## Crystals of space group P6_3/mmc: mean nearest-neighbour distance, elastic constant C11 and elastic constant C33 from calculations

Let's start with the table. It holds the mean nearest-neighbour distance, elastic constant C11 and elastic constant C33 of 11 crystals of space group P6_3/mmc, all computed with PBE in CP2K 2026.2.

| crystal | mean nearest-neighbour distance (Å) | C11 (GPa) | C33 (GPa) |
|---|---|---|---|
| Ba3BiAs | 3.3206 | 34.4 | 30.8 |
| Ba3BiP | 3.2594 | 37.2 | 38.0 |
| LiNbBr3 | 2.5511 | 27.3 | 46.7 |
| NaLiS2 | 2.4619 | 54.8 | 59.7 |
| LiNbCl3 | 2.3861 | 37.6 | 61.6 |
| LaMoGe3 | 2.7257 | 192.7 | 182.3 |
| LaLuO3 | 2.2398 | 215.3 | 194.6 |
| Cu | 2.5775 | 216.6 | 244.1 |
| Hf2SN2 | 2.2502 | 284.4 | 273.3 |
| Ti2AlN | 2.2719 | 310.6 | 289.7 |
| C | 1.5446 | 1184.8 | 1292.2 |

- In general, a higher elastic constant C11 comes with a higher elastic constant C33 in this table, with some exceptions.
- Not every pair fits. For Ba3BiAs the elastic constant C11 is 34.4 GPa and for LiNbBr3 it is 27.3 GPa, so Ba3BiAs is ahead there. Its elastic constant C33, however, is lower: 30.8 GPa for Ba3BiAs, 46.7 GPa for LiNbBr3.
- The elastic constant C33 spans from 30.8 GPa for Ba3BiAs up to 1292.2 GPa for C.